Table of gap between filled and empty levels and defect formation energy for point defects in crystals that contain aluminium

We consider 10 point defects in crystals that contain aluminium. Their gap between filled and empty levels and defect formation energy were calculated with SIESTA 5.4.2 at the PBE level and are listed below.

```
crystal      crystal structure                                               defect  gap between filled and empty levels (eV)  defect formation energy (eV)
AlBN2                    P-4m2                   Al-on-B antisite, cell of 32 atoms                                     3.059                          -0.9
Al2Ga2InSb5                R3m    Al-on-Ga antisite (site 2 of 2), cell of 30 atoms                                     0.037                           0.0
AlGaIn2O6                   R3                    Li interstitial, cell of 41 atoms                                     0.000                           0.4
ScAlGa4As6                  Cm                     H interstitial, cell of 37 atoms                                     0.000                           0.6
AlGa3InSb5                Imm2    Al-on-Sb antisite (site 5 of 5), cell of 30 atoms                                     0.000                           1.6
AlInP2                   P-4m2                    Cu interstitial, cell of 33 atoms                                     0.000                           1.9
AlGa4As5                   R3m    Ga-on-As antisite (site 1 of 5), cell of 30 atoms                                     0.000                           2.0
Al2Ga3SbAs4                R3m    Sb-on-Ga antisite (site 1 of 3), cell of 30 atoms                                     0.000                           2.3
ScAl2InN4                  R3m  N vacancy (next to 3 Al and 3 Sc), cell of 31 atoms                                     0.000                           4.5
Al2O3                     R-3c                         Al vacancy, cell of 39 atoms                                     0.000                          11.6
```

The highest defect formation energy is found for the Al vacancy in Al2O3 and the lowest for the Al-on-B antisite in AlBN2. On the whole, the crystals with the larger gap between filled and empty levels are those with the lower defect formation energy. For the 6 crystals that contain gallium, the defect formation energy averages 1.1 eV, against 4.3 eV for the other crystals.

Defect energies are given for neutral defects, with atoms exchanged with the pure elements.